Values of minimum direct gap and volume per atom were calculated for 15 crystals that contain zinc using PBEsol in Quantum ESPRESSO and are tabulated here. The mean atomic mass is not a calculated result but follows directly from the formula.

| crystal | structure | minimum direct gap (eV) | mean atomic mass (u) | volume per atom (Å³) |
|---|---|---|---|---|
| ZnCd3Te4 | P-43m | 0.7 | 114.13 | 32.618 |
| ZnCdSnTe3 | P3m1 | 1.1 | 113.22 | 34.790 |
| ZnCdTeSe | P3m1 | 0.6 | 96.09 | 28.074 |
| ZnPbS2 | Cm | 1.5 | 84.17 | 24.059 |
| Ba2Zn3As2O2 | I4/mmm | 0.3 | 72.52 | 18.676 |
| Zn2HgS3 | Imm2 | 0.9 | 71.25 | 21.002 |
| Zn5Te2S3 | R3m | 0.2 | 67.83 | 22.506 |
| ZnCd2S3 | Imm2 | 1.2 | 64.40 | 22.787 |
| BaZnO2 | R-3m | 3.2 | 58.68 | 21.901 |
| MgZnCd2O4 | Amm2 | 0.4 | 47.31 | 13.864 |
| NaZn2TlF6 | Pmm2 | 4.3 | 47.21 | 13.341 |
| ZnSnO3 | R3c | 1.3 | 46.42 | 11.289 |
| Ba2ZnB2O6 | R-3m | 3.7 | 41.60 | 12.337 |
| Mg4Zn3O7 | R3m | 2.3 | 28.95 | 9.510 |
| NaZnSiHO4 | P2_12_12_1 | 3.5 | 22.68 | 11.541 |

At 34.790 Å³, the volume per atom of ZnCdSnTe3 is the largest in the set. The volume per atom of Mg4Zn3O7, 9.510 Å³, is the smallest. Crystals with a higher mean atomic mass tend to have a larger volume per atom as well, though not without exception. One exception is Ba2Zn3As2O2 compared with ZnCd2S3. Its mean atomic mass of 72.52 u exceeds the 64.40 u of ZnCd2S3, while its volume per atom of 18.676 Å³ is smaller than the 22.787 Å³ of ZnCd2S3. Averaged over the 4 crystals that contain tellurium, the volume per atom is 29.497 Å³. For the rest of the table the mean is 16.392 Å³.